## Density and lattice parameter a of crystals of the Cu3Au type

The density and lattice parameter a of 8 crystals of the Cu3Au type were computed at the MACE-MPA-0 level with MACE. The table below collects the results. The mean atomic mass required no calculation. It was determined from the formula of each crystal.

```
crystal  mean atomic mass (u)  density (g/cm³)  a (Å)
MnBe3                   20.49            4.107  3.212
Ti3Al                   42.65            4.260  4.051
Ti3Pd                   62.51            6.352  4.028
Nb3Si                   76.70            7.696  4.045
PdRu3                  102.41           11.986  3.843
La3Ga                  121.61            6.724  4.934
LuPd3                  123.56           11.823  4.110
TaW3                   183.12           17.601  4.104
```

As a tendency, the lattice parameter a was larger for crystals with a higher mean atomic mass. One exception was PdRu3: its mean atomic mass was higher than that of Ti3Al (102.41 u against 42.65 u), yet its lattice parameter a was smaller (3.843 Å against 4.051 Å).